## Shear modulus and bulk modulus across a set of crystals of space group P2

The table lists the shear modulus and bulk modulus of 17 crystals of space group P2, all calculated with MACE-MPA-0 in MACE.

| crystal | shear modulus (GPa) | bulk modulus (GPa) |
|---|---|---|
| Li6BiSbO8 | 48 | 84 |
| ZnCdW2O8 | 39 | 117 |
| MgZnW2O8 | 60 | 131 |
| FeCoW2O8 | 48 | 135 |
| LaScTa2O8 | 42 | 137 |
| YScTa2O8 | 53 | 145 |
| HfTiMo2O8 | 33 | 148 |
| Zr2TiVSi8 | 89 | 149 |
| LuScTa2O8 | 64 | 159 |
| ZrHfCoNi3Si4 | 84 | 166 |
| ZrTiMoSi6 | 115 | 189 |
| ZrMoSi4 | 108 | 193 |
| HfTiTaSi6 | 119 | 194 |
| Co2NiCu3Ir2 | 81 | 196 |
| HfTaMoSi6 | 128 | 216 |
| NiCu3Ir4 | 91 | 241 |
| Si3SnO8 | 149 | 268 |

The bulk modulus ranges from 84 GPa for Li6BiSbO8 to 268 GPa for Si3SnO8. Taken over the whole table, a higher shear modulus is mostly found together with a higher bulk modulus.

The tendency does not hold for HfTiMo2O8 and MgZnW2O8. Of the two, HfTiMo2O8 has the higher bulk modulus (148 GPa against 131 GPa), while its shear modulus is lower: 33 GPa against 60 GPa. Also at odds with the tendency are Co2NiCu3Ir2 and ZrTiMoSi6. With 196 GPa against 189 GPa, Co2NiCu3Ir2 has the higher bulk modulus, while its shear modulus is lower (81 GPa compared with 115 GPa for ZrTiMoSi6). The 3 crystals that contain tungsten have a mean bulk modulus of 128 GPa, the others one of 178 GPa. HfTiMo2O8 and Zr2TiVSi8 have nearly the same bulk modulus (148 GPa and 149 GPa) but clearly different shear moduli: 33 GPa and 89 GPa.